Below you will find 13 crystals that contain carbon. Their transverse speed of sound and minimum direct gap were calculated with PBE, and CP2K was the program used.

```
crystal    structure  transverse speed of sound (km/s)  minimum direct gap (eV)
LiCSN         P6_3mc                               2.0                     4.59
GeC      zinc blende                               5.1                     3.74
TiCO4          F-43m                               4.1                     3.72
GeC7           P-43m                               8.4                     2.83
KYC4            C2/m                               2.7                     2.55
GeSiC2         P-4m2                               6.1                     1.97
SiSn3C4        P-43m                               4.1                     1.92
SnC7           P-43m                               6.5                     1.65
TaGaC2           R3m                               2.8                     1.59
SiSnC2         I-42d                               4.9                     1.44
SiPbC2         I-42d                               3.8                     1.43
VGaC2            R3m                               3.6                     1.36
Sn2PbC3         P3m1                               3.2                     0.38
```

Next, look at minimum direct gap against transverse speed of sound. Here the values do not follow any clear pattern. Looking down the column, GeC7 has the highest transverse speed of sound in the table (8.4 km/s), while LiCSN has the lowest (2.0 km/s). Of the crystals listed, 3 contain germanium. Their mean transverse speed of sound is 6.5 km/s, while the others have a mean of 3.8 km/s.